Values of surface energy and mean nearest-neighbour distance for films that contain tungsten

Below are 15 films that contain tungsten with their surface energy and mean nearest-neighbour distance. All values were calculated with PET-OMAD-S using UPET 0.3.1.

| crystal | crystal structure | film | surface energy (J/m²) | mean nearest-neighbour distance (Å) |
|---|---|---|---|---|
| Ta2WMo2(010) | Fmmm | 6.8 Å | 2.9 | 2.71 |
| NbWMo(010) | Fmm2 | 9.0 Å | 2.9 | 2.69 |
| TiW3(010) | Cmmm | 9.0 Å | 3.0 | 2.68 |
| TaWMo2(110) | Heusler | 9.0 Å | 3.1 | 2.66 |
| NbW4(110) | I4/mmm | 9.0 Å | 3.2 | 2.66 |
| TaW2(100) | Fmmm | 8.0 Å | 3.8 | 2.65 |
| W3Si4Ge2(010) | Fmm2 | 6.9 Å | 1.9 | 2.56 |
| AlW2Si3(110) | P4mm | 6.9 Å | 2.4 | 2.56 |
| Ta3WMo2(010) | Amm2 | 4.8 Å | 3.3 | 2.56 |
| W2MoSi5Ge(010) | Cm | 9.1 Å | 2.1 | 2.54 |
| HfWN2(11-20) | P-6m2 | 7.4 Å | 2.4 | 2.10 |
| ZrWC2(11-20) | P-6m2 | 6.1 Å | 2.7 | 2.10 |
| WO2(001) | P4_2/mnm | 6.8 Å | 1.8 | 1.93 |
| WPbO4(001) | I4_1/a | 12.3 Å | 0.3 | 1.92 |
| Li2WGeO6(11-20) | R-3 | 10.1 Å | 1.1 | 1.84 |

The surface energy and the mean nearest-neighbour distance mostly move together, so a higher surface energy usually means a larger mean nearest-neighbour distance. TaW2(100) and Ta2WMo2(010) go against the trend. With 3.8 J/m² against 2.9 J/m², TaW2(100) has the higher surface energy, yet its mean nearest-neighbour distance of 2.65 Å is smaller than the 2.71 Å of Ta2WMo2(010). The same happens with Ta3WMo2(010) and NbWMo(010): Ta3WMo2(010) has the higher surface energy, 3.3 J/m² versus 2.9 J/m², while its mean nearest-neighbour distance is smaller, 2.56 Å versus 2.69 Å. Ta2WMo2(010) comes out on top for mean nearest-neighbour distance with 2.71 Å, while Li2WGeO6(11-20) sits at the bottom with 1.84 Å.